Calculated band gaps of crystals of space group Fd-3m that contain oxygen

For 16 crystals of space group Fd-3m that contain oxygen, we calculated the band gaps with HSE06, using VASP 6.6.1. The results are collected in the table below. Before these calculations, the structures had been relaxed with r2SCAN. The mean atomic mass is not a result of the calculations. It follows directly from the formula.

| crystal | band gap (eV) | mean atomic mass (u) |
|---|---|---|
| SnO2 | 3.616 | 50.24 |
| Y2Hf2O7 | 4.935 | 58.80 |
| Lu2Zr2O7 | 3.872 | 58.58 |
| Y2Si2O7 | 6.732 | 31.45 |
| Os2Bi2O7 | 0.000 | 82.76 |
| Lu2Ti2O7 | 4.261 | 50.70 |
| La2Ti2O7 | 4.319 | 44.14 |
| La2Zr2O7 | 5.596 | 52.02 |
| VO2 | 0.000 | 27.65 |
| SiO2 | 7.190 | 20.03 |
| Y2Ti2O7 | 4.395 | 35.05 |
| Os2Sb2O7 | 0.329 | 66.91 |
| MoO2 | 0.000 | 42.65 |
| MnO2 | 3.030 | 28.98 |
| Os2As2O7 | 0.264 | 58.39 |
| Lu2Hf2O7 | 4.252 | 74.45 |

Down one group (Lu2Ti2O7 4.261 eV, Lu2Zr2O7 3.872 eV, Lu2Hf2O7 4.252 eV), the band gap changes direction at least once. Sorting by the band gap does not put the mean atomic mass in any recognisable order here. Although the band gap of La2Ti2O7 (4.319 eV) is close to that of Lu2Hf2O7 (4.252 eV), their mean atomic mass differs clearly, 44.14 u for La2Ti2O7 and 74.45 u for Lu2Hf2O7. For the 3 entries that contain osmium, the band gap averages 0.198 eV. The remaining entries average 4.015 eV.